# Computed density and mean nearest-neighbour distance of crystals of space group R3m that contain nitrogen

The following table presents the density and mean nearest-neighbour distance of 9 crystals of space group R3m that contain nitrogen, as calculated with SevenNet-l3i5+D3(BJ) using SevenNet.

| crystal | density (g/cm³) | mean nearest-neighbour distance (Å) |
|---|---|---|
| Zr2BrN2Cl | 5.00 | 2.37 |
| In5SbP2N2 | 5.81 | 2.35 |
| ZrHfN2Cl2 | 5.97 | 2.33 |
| AlGa6As4N3 | 5.34 | 2.16 |
| Al6GaN7 | 3.69 | 1.89 |
| InBPN | 5.07 | 1.81 |
| GaBPN | 4.45 | 1.75 |
| AlBPN | 3.08 | 1.74 |
| LiNO3 | 2.00 | 1.41 |

The mean nearest-neighbour distance ranges from 1.41 Å for LiNO3 to 2.37 Å for Zr2BrN2Cl. The table shows a tendency for the density to increase along with the mean nearest-neighbour distance, such that crystals with a larger mean nearest-neighbour distance mostly have a higher density. Zr2BrN2Cl and ZrHfN2Cl2 do not follow the tendency. The mean nearest-neighbour distance is 2.37 Å for Zr2BrN2Cl and 2.33 Å for ZrHfN2Cl2, so larger for Zr2BrN2Cl, while the density of Zr2BrN2Cl (5.00 g/cm³) is lower than that of ZrHfN2Cl2 (5.97 g/cm³). The series AlBPN 1.74 Å, GaBPN 1.75 Å, InBPN 1.81 Å, in which one element is exchanged for heavier members of its group, shows a mean nearest-neighbour distance that increases at each step.